Calculations with PBEsol, performed in GPAW 26.7.0, provide the density, lattice parameter a and density of states near the Fermi level of the 14 crystals of space group P4/mmm that contain sulfur shown below.

\begin{tabular}{lrrr}
\hline
crystal & density (g/cm³) & a (Å) & DOS within 0.2 eV of the Fermi level (states/eV per atom) \\
\hline
Hg2TeS & 9.69 & 4.0877 & 0.45 \\
HgPbTeS & 8.78 & 4.1233 & 0.34 \\
CdPbSeS & 7.47 & 4.0519 & 0.15 \\
HgSnS2 & 7.31 & 3.9518 & 0.23 \\
ZnPbSeS & 7.14 & 3.9441 & 0.22 \\
CuPbS2 & 7.04 & 3.8648 & 0.53 \\
Cd2SeS & 6.67 & 3.8949 & 0.19 \\
GaCuS2 & 5.31 & 3.5383 & 0.37 \\
ReWS6 & 4.75 & 4.6203 & 0.78 \\
Sr2CeWS6 & 4.70 & 4.9623 & 0.47 \\
Ba2ZrSnS6 & 4.52 & 4.9968 & 0.23 \\
Mg3Ag2P2S & 4.50 & 3.8705 & 0.37 \\
YTi2S4I & 3.72 & 4.6571 & 0.48 \\
Na4MnSN2 & 2.84 & 3.7009 & 0.23 \\
\hline
\end{tabular}

Within this set, the lattice parameter a does not follow the density of states near the Fermi level in any recognizable way. At 4.9968 Å, Ba2ZrSnS6 has the largest lattice parameter a in the table, and GaCuS2, at 3.5383 Å, has the smallest.